# Crystals of the WC type: density of states near the Fermi level and Fermi velocity

The density of states near the Fermi level and Fermi velocity of 18 crystals of the WC type were calculated with WC. The program was FLEUR. The results are in the table. Before these calculations, the structures had been relaxed with PBEsol. The mean atomic mass needs no calculation of the crystal. The formula is enough.

```
crystal  mean atomic mass (u)  DOS within 0.2 eV of the Fermi level (states/eV per atom)  mean Fermi velocity (×10⁵ m/s)
NbP                     61.94                                                       0.26                             3.1
TiRu                    74.47                                                       0.97                             3.8
SnC                     65.36                                                       0.47                             8.0
TiNi                    53.28                                                       1.35                             2.2
WN                      98.92                                                       0.49                             7.3
MoN                     54.98                                                       0.53                             6.4
MoP                     63.46                                                       0.39                             6.3
CdPb                   159.81                                                       0.45                            12.1
TiRh                    75.39                                                       1.45                             2.7
MoC                     53.98                                                       0.21                             5.8
TiCu                    55.71                                                       1.08                             2.9
CoPd                    82.68                                                       1.00                             3.4
AuPt                   196.03                                                       0.51                             7.3
MoB                     53.38                                                       0.91                             4.2
VAl                     38.96                                                       0.70                             3.6
CoPt                   127.01                                                       0.97                             3.8
MnCo                    56.94                                                       1.28                             3.2
TaCo                   119.94                                                       1.44                             2.8
```

CdPb has the highest Fermi velocity in the table, 12.1 ×10⁵ m/s. The lowest Fermi velocity belongs to TiNi, with 2.2 ×10⁵ m/s. Sort the crystals by density of states near the Fermi level. The Fermi velocity then mostly falls. So a higher density of states near the Fermi level tends to mean a lower Fermi velocity. Not every pair follows the trend. Take MoN and NbP, with a density of states near the Fermi level of 0.53 states/eV per atom and 0.26 states/eV per atom. The Fermi velocity values are 6.4 ×10⁵ m/s and 3.1 ×10⁵ m/s. So the Fermi velocity of MoN is higher, against the trend. Another exception is SnC compared with MoC. Its density of states near the Fermi level is higher: 0.47 states/eV per atom, while MoC has 0.21 states/eV per atom. Still, its Fermi velocity of 8.0 ×10⁵ m/s is higher than the 5.8 ×10⁵ m/s of MoC.